# Calculated outward shift of the neighbours and maximum shift of a host atom for chromium vacancies

This table holds the outward shift of the neighbours and maximum shift of a host atom of 16 chromium vacancies. The numbers come from MACE-MPA-0 calculations run in MACE.

```json
[
  {"crystal": "Cr3Fe3Ge2", "crystal structure": "P-6m2", "defect": "Cr vacancy, cell of 23 atoms", "mean outward shift of neighbours (Å)": -0.02, "max. shift of a host atom (Å)": 0.1},
  {"crystal": "CrB", "crystal structure": "Cmcm", "defect": "Cr vacancy, cell of 23 atoms", "mean outward shift of neighbours (Å)": -0.04, "max. shift of a host atom (Å)": 0.1},
  {"crystal": "Cr2SiGeSe6", "crystal structure": "–", "defect": "Cr vacancy, sheet, cell of 29 atoms", "mean outward shift of neighbours (Å)": 0.17, "max. shift of a host atom (Å)": 0.2},
  {"crystal": "NaCrS2", "crystal structure": "R-3m", "defect": "Cr vacancy, cell of 27 atoms", "mean outward shift of neighbours (Å)": 0.19, "max. shift of a host atom (Å)": 0.2},
  {"crystal": "TaCrO4", "crystal structure": "Cmmm", "defect": "Cr vacancy, −3% biaxial strain in the (001) plane, cell of 23 atoms", "mean outward shift of neighbours (Å)": 0.18, "max. shift of a host atom (Å)": 0.3},
  {"crystal": "HfCr2", "crystal structure": "P6_3/mmc", "defect": "Cr vacancy (site 1 of 2), cell of 35 atoms", "mean outward shift of neighbours (Å)": 0.07, "max. shift of a host atom (Å)": 0.1},
  {"crystal": "HfTiCrN3", "crystal structure": "Imm2", "defect": "Cr vacancy, cell of 29 atoms", "mean outward shift of neighbours (Å)": 0.10, "max. shift of a host atom (Å)": 0.1},
  {"crystal": "NbCr2", "crystal structure": "cubic Laves", "defect": "Cr vacancy, cell of 23 atoms", "mean outward shift of neighbours (Å)": 0.02, "max. shift of a host atom (Å)": 0.0},
  {"crystal": "CrWMo2N4", "crystal structure": "P3m1", "defect": "Cr vacancy, cell of 31 atoms", "mean outward shift of neighbours (Å)": 0.07, "max. shift of a host atom (Å)": 0.1},
  {"crystal": "Cr3Si", "crystal structure": "Pm-3n", "defect": "Cr vacancy, cell of 31 atoms", "mean outward shift of neighbours (Å)": -0.01, "max. shift of a host atom (Å)": 0.1},
  {"crystal": "CaCrF4", "crystal structure": "I4/mcm", "defect": "Cr vacancy, cell of 23 atoms", "mean outward shift of neighbours (Å)": 0.33, "max. shift of a host atom (Å)": 0.9},
  {"crystal": "Cr3Ge", "crystal structure": "Pm-3n", "defect": "Cr vacancy, cell of 31 atoms", "mean outward shift of neighbours (Å)": 0.00, "max. shift of a host atom (Å)": 0.1},
  {"crystal": "CrFeO3", "crystal structure": "R-3", "defect": "Cr vacancy, cell of 39 atoms", "mean outward shift of neighbours (Å)": 0.16, "max. shift of a host atom (Å)": 0.2},
  {"crystal": "CrGeTe3", "crystal structure": "–", "defect": "Cr vacancy, sheet, cell of 29 atoms", "mean outward shift of neighbours (Å)": 0.21, "max. shift of a host atom (Å)": 0.2},
  {"crystal": "TiCrC2", "crystal structure": "R-3m", "defect": "Cr vacancy, cell of 27 atoms", "mean outward shift of neighbours (Å)": 0.06, "max. shift of a host atom (Å)": 0.1},
  {"crystal": "LaCrO3", "crystal structure": "R-3c", "defect": "Cr vacancy, cell of 29 atoms", "mean outward shift of neighbours (Å)": 0.17, "max. shift of a host atom (Å)": 0.3}
]
```

Of all crystals in the table, the Cr vacancy in CaCrF4 has the largest outward shift of the neighbours (0.33 Å). The Cr vacancy in CrB has the smallest outward shift of the neighbours (−0.04 Å). Crystals with a larger outward shift of the neighbours tend to have a larger maximum shift of a host atom as well. Take the Cr vacancy in NbCr2 and the Cr vacancy in CrB. The outward shift of the neighbours of the Cr vacancy in NbCr2 is larger (0.02 Å vs. −0.04 Å), but its maximum shift of a host atom is smaller (0.0 Å vs. 0.1 Å). This goes against the trend.